Mean nearest-neighbour distance, density and formation energy of crystals that contain gallium

This table holds calculated mean nearest-neighbour distance, density and formation energy for 21 crystals that contain gallium. The calculations used PBEsol and were run in GPAW 26.7.0.

| crystal | structure | mean nearest-neighbour distance (Å) | density (g/cm³) | formation energy (eV/atom) |
|---|---|---|---|---|
| Li2Ga4CuAgS8 | Amm2 | 2.321 | 3.78 | −0.7803 |
| Ga2InTl3C3 | P-62m | 2.396 | 8.88 | 0.8234 |
| Ga3InB | Pm-3m | 2.413 | 6.28 | 0.3777 |
| GaInP2 | P-4m2 | 2.429 | 4.47 | −0.2839 |
| AlGa2As3 | Cc | 2.461 | 4.71 | −0.3469 |
| Al3GaSbAs3 | Imm2 | 2.487 | 4.23 | −0.3031 |
| Ga3SbAs2 | I-4m2 | 2.508 | 5.36 | −0.2247 |
| Ga2In2SbAs3 | P3m1 | 2.567 | 5.51 | −0.1498 |
| Ga4CuAu | Pmn2_1 | 2.578 | 9.13 | −0.1416 |
| AlGaIn2Sb2As2 | Pmm2 | 2.578 | 5.27 | −0.1619 |
| AlGaAg2Te4 | P3m1 | 2.632 | 5.63 | −0.1569 |
| LiGaSe2 | P-3m1 | 2.632 | 5.15 | −0.7834 |
| GaAgTeSe | Fmmm | 2.634 | 6.93 | −0.1611 |
| HfZnGa | P-62m | 2.639 | 10.47 | −0.3190 |
| AlGa3In2Sb6 | Pmm2 | 2.681 | 5.43 | −0.1020 |
| Mg2AlGaAu4 | P-3m1 | 2.699 | 10.83 | −0.5051 |
| GaInHgTe4 | Ama2 | 2.699 | 6.47 | −0.2424 |
| Mg2AlGaAu4 | P-6m2 | 2.700 | 10.82 | −0.5075 |
| Al2GaBi3 | Imm2 | 2.741 | 6.52 | 0.0794 |
| Zr3Hf2Ga | P-6m2 | 3.033 | 9.13 | −0.1156 |
| Ga3Pb5 | Pmmm | 3.228 | 10.04 | 0.0536 |

The density and the mean nearest-neighbour distance tend to increase together in this table. An exception: Ga2InTl3C3 has a higher density than LiGaSe2 (8.88 g/cm³ against 5.15 g/cm³), yet its mean nearest-neighbour distance of 2.396 Å is smaller than the 2.632 Å of LiGaSe2.

Splitting the table, the 3 crystals that contain gold average 10.26 g/cm³ in density. The others average 6.35 g/cm³. Mg2AlGaAu4 (P-3m1) and Li2Ga4CuAgS8 mark the two ends of the density range. The value is 10.83 g/cm³ for Mg2AlGaAu4 (P-3m1) and 3.78 g/cm³ for Li2Ga4CuAgS8.